# Results for films with (11-20) faces: minimum direct gap and electron affinity

Calculations with HSE06@PBE in GPAW 26.7.0 gave the minimum direct gap and electron affinity listed here for 10 films with (11-20) faces. All structures had first been relaxed with LDA.

| crystal | crystal structure | film | minimum direct gap (eV) | electron affinity (eV) |
|---|---|---|---|---|
| Ga3AsP2(11-20) | P3m1 | 5.8 Å | 1.2 | 4.78 |
| GaBP2(11-20) | R3m | 7.0 Å | 1.8 | 4.33 |
| GaInN2(11-20) | P3m1 | 6.6 Å | 1.9 | 4.24 |
| Al2GaP3(11-20) | P3m1 | 7.7 Å | 2.3 | 4.07 |
| GaAlP2(11-20) | P3m1 | 7.6 Å | 2.6 | 3.61 |
| Zn2CdSe3(11-20) | P3m1 | 6.1 Å | 2.8 | 3.48 |
| Li3Sb(11-20) | P6_3/mmc | 9.1 Å | 1.2 | 3.10 |
| MgSnSeS(11-20) | R3m | 3.9 Å | 3.2 | 2.65 |
| ZnTe(11-20) | wurtzite | 4.2 Å | 3.5 | 2.53 |
| Sr2CaF6(11-20) | P-3m1 | 7.9 Å | 7.6 | 0.78 |

On the whole, the electron affinity fell as the minimum direct gap rose, though not in every case. Al2GaP3(11-20) and Li3Sb(11-20) went against this. Al2GaP3(11-20) had the larger minimum direct gap, 2.3 eV against 1.2 eV, but its electron affinity, 4.07 eV, was larger than the 3.10 eV of Li3Sb(11-20).